# A worked example: density of states near the Fermi level and mean nearest-neighbour distance in crystals that contain tantalum

Here we look at 16 crystals that contain tantalum. For each one, the density of states near the Fermi level and mean nearest-neighbour distance were computed with PBE, using CP2K 2026.2, and the results are collected in the table.

| crystal | DOS within 0.2 eV of the Fermi level (states/eV per atom) | mean nearest-neighbour distance (Å) |
|---|---|---|
| Ba2TaSbO6 (P4/mmm) | 0.086 | 2.2486 |
| Ta2VN3 (P-62m) | 0.202 | 2.0098 |
| CaTaO3 (cubic perovskite) | 0.234 | 2.1676 |
| Ta2CrN3 (P-62m) | 0.264 | 2.0015 |
| TaAsSe4 (Cmmm) | 0.277 | 2.5906 |
| TiTaPb2O6 (P4/mmm) | 0.320 | 2.1527 |
| Ta2N (I4_1/amd) | 0.399 | 2.1532 |
| HfTaSi2 (Immm) | 0.401 | 2.6374 |
| Ta2InC (P6_3/mmc) | 0.420 | 2.3963 |
| TaNbRe2 (P2/m) | 0.542 | 2.7482 |
| TaNbP2 (Pmma) | 0.594 | 2.5394 |
| TiTaSiGe (Pmn2_1) | 0.617 | 2.5987 |
| TaCoNiSi2 (I-4m2) | 0.667 | 2.3490 |
| LaTaFe4Si4 (C2/m) | 0.853 | 2.3684 |
| TiTa2Ru3 (P4/mmm) | 0.898 | 2.7064 |
| TiTa (P4/mmm) | 1.586 | 2.7955 |

A crystal with a higher density of states near the Fermi level will, more often than not, also have a larger mean nearest-neighbour distance. Not every pair follows this rule. TaCoNiSi2 has a higher density of states near the Fermi level than HfTaSi2 (0.667 states/eV per atom against 0.401 states/eV per atom), yet its mean nearest-neighbour distance is smaller: 2.3490 Å against 2.6374 Å.

Start by finding the ends of the range. TiTa has the highest density of states near the Fermi level in the table, 1.586 states/eV per atom, and Ba2TaSbO6 has the lowest density of states near the Fermi level, 0.086 states/eV per atom. Group the crystals by whether they contain titanium. The 4 that do have a mean density of states near the Fermi level of 0.855 states/eV per atom, the others one of 0.412 states/eV per atom.